## Calculated mean nearest-neighbour distance, density and formation energy of crystals that contain oxygen

Using Quantum ESPRESSO, PBE calculations were carried out for 14 crystals that contain oxygen. The table holds their calculated mean nearest-neighbour distance, density and formation energy. The mean atomic masses were derived from the formulas alone.

```
crystal             mean atomic mass (u)  mean nearest-neighbour distance (Å)  density (g/cm³)  formation energy (eV/atom)
Li7InO4 (C2/m)                        19                                1.867              2.4                      -1.413
SrCaHf2O4F4 (Pm)                      52                                2.176              6.6                      -3.548
Cu2H2SO (Pm)                          30                                1.489              4.2                      -0.276
Bi4PBrO4 (C2/m)                      101                                2.424              8.4                      -0.837
Ba2RuSnO6 (Fm-3m)                     59                                2.209              7.0                      -1.868
SrCaWMoO8 (I-4)                       45                                1.916              5.2                      -2.598
Li16Nb2N8O (R-3)                      16                                2.011              2.7                      -0.918
Zn4GeO5 (R3m)                         41                                2.013              5.3                      -1.237
CaZn3O4 (Amm2)                        38                                2.006              4.4                      -1.718
BeCu4O6 (R-3m)                        33                                1.889              4.6                      -0.777
KHf2AlO6 (P4/mmm)                     52                                2.173              6.4                      -2.386
Ba2NbSnO6 (P4/mmm)                    58                                2.234              6.5                      -2.494
AlGaIn2O4 (P-6m2)                     49                                2.063              6.4                      -1.750
Li3VNi3O8 (R-3m)                      25                                1.960              4.4                      -1.475
```

Of all entries, Bi4PBrO4 gave the largest mean nearest-neighbour distance (2.424 Å) and Cu2H2SO the smallest (1.489 Å). A higher density tended to go with a larger mean nearest-neighbour distance. BeCu4O6 (density 4.6 g/cm³, mean nearest-neighbour distance 1.889 Å) and Li16Nb2N8O (density 2.7 g/cm³, mean nearest-neighbour distance 2.011 Å) did not fit: the crystal with the higher density had the smaller mean nearest-neighbour distance.